Using GPAW and r2SCAN, the density, mean nearest-neighbour distance, maximum zone-centre phonon frequency without LO shift and minimum optical phonon frequency were calculated for 14 crystals of three elements. The results are tabulated below.

| crystal | structure | density (g/cm³) | mean nearest-neighbour distance (Å) | max. phonon at Γ, no LO shift (cm⁻¹) | min. optical phonon at Γ (cm⁻¹) |
|---|---|---|---|---|---|
| TiSiC2 | P-4m2 | 3.5 | 1.94 | 768.2 | 275 |
| TaNbC2 | P4/mmm | 11.1 | 2.23 | 599.0 | 180 |
| Cu4ICl3 | P-43m | 4.7 | 2.38 | 226.1 | 36 |
| Al2AsP | P-4m2 | 3.1 | 2.40 | 415.9 | 131 |
| Si3Ge4Sn | P-43m | 4.4 | 2.45 | 396.5 | 79 |
| In2AsP | R3m | 5.2 | 2.58 | 306.8 | 49 |
| SrZnSi3 | I4mm | 4.1 | 2.66 | 351.0 | 111 |
| NaCrSe2 | R-3m | 4.7 | 2.67 | 277.8 | 133 |
| NaCuSe | P4/nmm | 4.9 | 2.69 | 186.7 | 46 |
| Hg2TeSe | R3m | 7.7 | 2.72 | 158.6 | 18 |
| ZnHg3Te4 | P-43m | 7.3 | 2.73 | 159.7 | 20 |
| Al2CdPd | Heusler | 7.0 | 2.76 | 213.6 | 63 |
| Sc2ZnIr | Heusler | 8.3 | 2.83 | 260.4 | 95 |
| InSnTe2 | P4/mmm | 6.5 | 3.13 | 99.1 | 33 |

Among the crystals listed, InSnTe2 has the largest mean nearest-neighbour distance, at 3.13 Å, while TiSiC2 has the smallest, at 1.94 Å. Crystals with a larger mean nearest-neighbour distance tend to have a lower maximum zone-centre phonon frequency without LO shift, although the trend is not without exceptions. A case that does not fit is the comparison of SrZnSi3 (mean nearest-neighbour distance 2.66 Å, maximum zone-centre phonon frequency without LO shift 351.0 cm⁻¹) with Cu4ICl3 (mean nearest-neighbour distance 2.38 Å, maximum zone-centre phonon frequency without LO shift 226.1 cm⁻¹), where the larger mean nearest-neighbour distance is accompanied by a higher maximum zone-centre phonon frequency without LO shift. Another exception concerns Sc2ZnIr and NaCuSe. Although the mean nearest-neighbour distance of Sc2ZnIr (2.83 Å) is larger than that of NaCuSe (2.69 Å), the maximum zone-centre phonon frequency without LO shift of Sc2ZnIr (260.4 cm⁻¹) is higher than that of NaCuSe (186.7 cm⁻¹).